Crystals of three elements: degree of spin polarisation near the Fermi level, formation energy and maximum atomic spin moment

We list below the degree of spin polarisation near the Fermi level, formation energy and maximum atomic spin moment of 9 crystals of three elements. None of these numbers is measured: all come from PBE calculations run in SIESTA.

| crystal | degree of spin polarisation (%) | formation energy (eV/atom) | max. spin moment of an atom (μB) |
|---|---|---|---|
| CsCuCl3 (P6_3/mmc) | 96.03 | -1.2933 | 0.494 |
| YCo4Ni (P-6m2) | 76.20 | -0.1351 | 1.508 |
| TiAl2Co (Heusler) | 71.47 | -0.2851 | 0.744 |
| FeCoB2 (P2_1/m) | 68.13 | -0.3774 | 1.202 |
| Co2NiCu3 (P-3m1) | 61.26 | 0.0579 | 1.660 |
| RuBiO3 (cubic perovskite) | 46.85 | -0.7602 | 0.776 |
| MnFe2Ni3 (P2/m) | 38.40 | -0.0540 | 3.189 |
| TaFeN2 (P-6m2) | 36.78 | -0.6715 | 3.051 |
| MnCrP2 (P-3m1) | 7.74 | -0.4963 | 1.793 |

Crystals with a higher degree of spin polarisation near the Fermi level mostly have a smaller maximum atomic spin moment. YCo4Ni and RuBiO3 go against this. Although YCo4Ni has the higher degree of spin polarisation near the Fermi level of the two (76.20 % and 46.85 %), its maximum atomic spin moment of 1.508 μB is larger than the 0.776 μB of RuBiO3.